**Films that contain copper: density of states near the Fermi level and work function**

For 7 films that contain copper, the density of states near the Fermi level and work function were calculated with AM05 in SIESTA 5.4.2, and the results are collected below. The crystal structures had been relaxed beforehand with a different method, r2SCAN.

```
crystal	crystal structure	film	DOS within 0.2 eV of the Fermi level (states/eV per atom)	work function (eV)
Cu2Ag3(101)	P4/nmm	11.2 Å	0.281	4.118
Al3CuPt(11-20)	P3m1	8.4 Å	0.284	4.459
Mg2Cu3Si(10-10)	P6_3/mmc	8.6 Å	0.311	3.493
Cu5Pt(100)	C2/m	20.9 Å	0.329	4.379
In4CuAg(100)	I422	10.2 Å	0.443	3.704
Al3CuRu2(101)	P4/mmm	11.4 Å	0.449	3.684
ScCu2N2Cl(11-20)	P-6m2	9.5 Å	0.721	4.492
```

Knowing the work function of one of these crystals tells us little about its density of states near the Fermi level. Al3CuPt(11-20) and ScCu2N2Cl(11-20) have nearly the same work function, 4.459 eV and 4.492 eV, but clearly different densities of states near the Fermi level, 0.284 states/eV per atom and 0.721 states/eV per atom. At 0.721 states/eV per atom, the density of states near the Fermi level of ScCu2N2Cl(11-20) is the highest in the table. At the other end stands Cu2Ag3(101), whose density of states near the Fermi level of 0.281 states/eV per atom is the lowest.